For 8 crystals of three elements, the table gives effective hole mass and mean nearest-neighbour distance. Everything in it was computed with rev-vdW-DF2 in VASP.

```
crystal            hole mass (mₑ)  mean nearest-neighbour distance (Å)
Sr2Bi2Se5 (P-3m1)           0.424                                 3.00
Ge4Te3Se (Pm)               0.144                                 2.77
LuSBr (Pmmn)                0.484                                 2.68
Ge3SnSe4 (Cm)               0.405                                 2.61
W4Te3Se5 (Cm)               1.104                                 2.59
Pt3SnS8 (C2/m)              0.722                                 2.42
ZrGeO3 (I4/m)               1.660                                 1.93
B3PN2 (R32)                 0.884                                 1.53
```

The largest effective hole mass here belongs to ZrGeO3, at 1.660 mₑ. The smallest effective hole mass belongs to Ge4Te3Se, at 0.144 mₑ. Broadly, the crystals with a larger effective hole mass are the ones with a smaller mean nearest-neighbour distance, though there are exceptions. A case that breaks the pattern is Sr2Bi2Se5. Its effective hole mass is larger than that of Ge4Te3Se (0.424 mₑ vs. 0.144 mₑ), and still its mean nearest-neighbour distance is larger, 3.00 Å against 2.77 Å for Ge4Te3Se. For the 4 crystals that contain selenium, the mean effective hole mass is 0.519 mₑ. For all the others it is 0.938 mₑ.